Listed below are 6 point defects in crystals that contain gallium together with their defect formation energy and maximum gap near the Fermi level, as calculated in the unnamed code at the r2SCAN level.

<table>
<tr><th>crystal</th><th>crystal structure</th><th>defect</th><th>defect formation energy (eV)</th><th>max. gap near the Fermi level (eV)</th></tr>
<tr><td>AlGaIn4As6</td><td>Cm</td><td>In vacancy (site 2 of 2), cell of 35 atoms</td><td>3.993</td><td>0.596</td></tr>
<tr><td>YGa2N3</td><td>P3m1</td><td>Y vacancy, cell of 23 atoms</td><td>4.562</td><td>1.106</td></tr>
<tr><td>LuGaIn2O6</td><td>R3</td><td>Lu interstitial, cell of 41 atoms</td><td>1.841</td><td>2.219</td></tr>
<tr><td>Sc2GaInN4</td><td>P3m1</td><td>Ga-on-In antisite, cell of 32 atoms</td><td>-0.950</td><td>1.842</td></tr>
<tr><td>ScZn3GaO6</td><td>R3m</td><td>Zn vacancy (site 3 of 3), cell of 32 atoms</td><td>6.282</td><td>2.179</td></tr>
<tr><td>Ga3In2Sb5</td><td>C2</td><td>In-on-Ga antisite (site 1 of 2), cell of 30 atoms</td><td>0.034</td><td>0.265</td></tr>
</table>

Sorting the crystals by maximum gap near the Fermi level does not bring any clear order to the defect formation energy. Although the Lu interstitial in LuGaIn2O6 and the Zn vacancy in ScZn3GaO6 are almost matched in maximum gap near the Fermi level (2.219 eV versus 2.179 eV), they are well apart in defect formation energy (1.841 eV versus 6.282 eV). For the maximum gap near the Fermi level, the extremes are the Lu interstitial in LuGaIn2O6 (2.219 eV) and the In-on-Ga antisite in Ga3In2Sb5 (0.265 eV), the former being the largest and the latter the smallest. Here the defects carry no charge, and the energies assume that atoms are exchanged with the pure elements.